Values of maximum gap near the Fermi level and change in volume per atom across germanium-doped crystals

We report the calculated maximum gap near the Fermi level and change in volume per atom of 7 germanium-doped crystals. All values come from PBE runs in GPAW 26.7.0.

| crystal | crystal structure | defect | max. gap near the Fermi level (eV) | change in volume (%) |
|---|---|---|---|---|
| BaAlSiH | P3m1 | Ge-doped, +0.5% biaxial strain in the (0001) plane, cell of 36 atoms | 0.519 | 0.1 |
| Al4SbAs2P | P3m1 | Ge-doped, cell of 32 atoms | 0.680 | 0.7 |
| BAs | zinc blende | Ge-doped, cell of 54 atoms | 1.080 | 2.2 |
| Al5As4P | Imm2 | Ge-doped, cell of 30 atoms | 1.090 | 0.4 |
| Al5AsP4 | I-4 | Ge-doped, cell of 40 atoms | 1.391 | 0.3 |
| Al3BiO6 | R3 | Ge-doped, cell of 40 atoms | 1.585 | -1.7 |
| HfSiO4 | F-43m | Ge-doped, cell of 24 atoms | 4.529 | 2.5 |

Ge-doped HfSiO4 has the largest maximum gap near the Fermi level in the table at 4.529 eV, while Ge-doped BaAlSiH has the smallest at 0.519 eV. The maximum gap near the Fermi level and the change in volume per atom show no clear relation in this table. A mean maximum gap near the Fermi level of 1.060 eV is found for the 4 crystals that contain arsenic, against 2.211 eV for all others.